Crystals of three elements: calculated net spin moment per atom, density and mean nearest-neighbour distance

The table below lists the net spin moment per atom, density and mean nearest-neighbour distance of 12 crystals of three elements, calculated with PBE in VASP. The mean atomic mass depends only on the formula, so it is not a result of the calculations.

| crystal | structure | mean atomic mass (u) | net moment per atom (μB) | density (g/cm³) | mean nearest-neighbour distance (Å) |
|---|---|---|---|---|---|
| Mn2NF | R-3m | 35.7 | 1.5 | 5.57 | 2.111 |
| Mg4CoO5 | Immm | 23.6 | 0.3 | 4.10 | 2.110 |
| CdFeTe2 | P-4m2 | 105.9 | 0.0 | 5.60 | 2.677 |
| MgFePd | Imma | 62.2 | 0.9 | 6.51 | 2.616 |
| FeNiO2 | Fd-3m | 36.6 | 1.0 | 6.22 | 2.134 |
| FeBC | P6_3mc | 26.2 | 0.9 | 5.44 | 1.747 |
| LiErSe2 | R-3m | 83.0 | 0.7 | 5.97 | 2.843 |
| Fe8Co7Pd | P4/mmm | 60.4 | 2.2 | 8.52 | 2.469 |
| Hf4Co4Si7 | I4/mmm | 76.4 | 0.0 | 9.14 | 2.469 |
| GeFe2O4 | spinel | 35.5 | 1.1 | 5.46 | 1.896 |
| Fe2Ni3Pt3 | Cmmm | 109.1 | 1.2 | 13.78 | 2.600 |
| TiNbO4 | R-3m | 34.1 | 0.2 | 5.68 | 2.118 |

Crystals with a larger mean nearest-neighbour distance tend to have a higher mean atomic mass as well, though not without exceptions. Compare LiErSe2 and Fe2Ni3Pt3. The mean nearest-neighbour distance of LiErSe2 (2.843 Å) is larger than that of Fe2Ni3Pt3 (2.600 Å), but the mean atomic mass of LiErSe2 (83.0 u) is lower than that of Fe2Ni3Pt3 (109.1 u). With almost equal mean nearest-neighbour distance, 2.616 Å for MgFePd and 2.600 Å for Fe2Ni3Pt3, the two crystals still differ clearly in mean atomic mass: 62.2 u and 109.1 u. FeBC and LiErSe2 mark the lower and upper limits of the mean nearest-neighbour distance, with 1.747 Å and 2.843 Å respectively.

PBE usually gives volumes slightly larger than measured, and so densities slightly too low.